**Single layers that contain selenium: calculated work function and maximum atomic spin moment**

We begin with a table of 12 single layers that contain selenium. It shows the work function and maximum atomic spin moment of each crystal, calculated in GPAW with PBE.

```
crystal      work function (eV)  max. spin moment of an atom (μB)
HfVSe2S2                   5.63                              1.14
ZrVSe2S2                   5.62                              1.10
V2PtSnSe4S4                5.61                              1.09
CrPt3Se8                   5.58                              2.54
CrSe2                      5.53                              2.36
CrPtSe4                    5.53                              2.51
Hf2VSe6                    5.51                              1.21
Cr3PtSe8                   5.51                              2.44
NbCrSe4                    5.17                              2.42
MnSbSe3                    4.66                              3.06
MnSe                       4.43                              1.49
CoSe                       4.17                              0.41
```

The work function ranges from 4.17 eV for CoSe to 5.63 eV for HfVSe2S2. Knowing the maximum atomic spin moment of a crystal in this table does not allow a reliable guess at its work function. Averaged over the 4 crystals that contain vanadium, the work function comes to 5.59 eV, compared with 5.07 eV for the others.